Calculated density and volume per atom for crystals that contain nitrogen

Below you will find density and volume per atom of 16 crystals that contain nitrogen. The numbers come from PET-MAD-S 1.6 calculations run in UPET.

| crystal | structure | density (g/cm³) | volume per atom (Å³) |
|---|---|---|---|
| LiH2N | I-4 | 1.22 | 7.790 |
| AgTeCN | R3m | 3.68 | 29.497 |
| GaB4P2N3 | R3m | 3.84 | 9.390 |
| AlCuNF | P3m1 | 4.41 | 11.619 |
| ScGa2B3N6 | P3m1 | 4.60 | 9.055 |
| Al2GaInN4 | P3m1 | 5.14 | 11.905 |
| Al2Ga2InN5 | Imm2 | 5.35 | 11.742 |
| Sc2Ga2InN5 | Immm | 6.33 | 10.866 |
| Nb2V2CN3 | Cmmm | 7.12 | 9.961 |
| CaHfN2 | R-3m | 7.94 | 12.895 |
| In2CN | P4/mmm | 8.09 | 13.120 |
| Zr4TaNbMo2N8 | Fmm2 | 8.84 | 11.073 |
| Zr2HfNb2N5 | R3m | 8.87 | 11.549 |
| ZrHfTiRuN4 | Pm | 9.22 | 10.690 |
| ZrHfVN3 | P3m1 | 9.26 | 10.841 |
| VW7N8 | P3m1 | 15.11 | 9.956 |

Of all the crystals listed, AgTeCN has the largest volume per atom (29.497 Å³) and LiH2N the smallest (7.790 Å³). There is no obvious pattern connecting density with volume per atom in the table. To get density in g/cm³, take the mean atomic mass in u, divide by the volume per atom in Å³, and multiply by 1.6605. Averaged over the 3 crystals that contain carbon, the volume per atom is 17.526 Å³. The others average 10.721 Å³.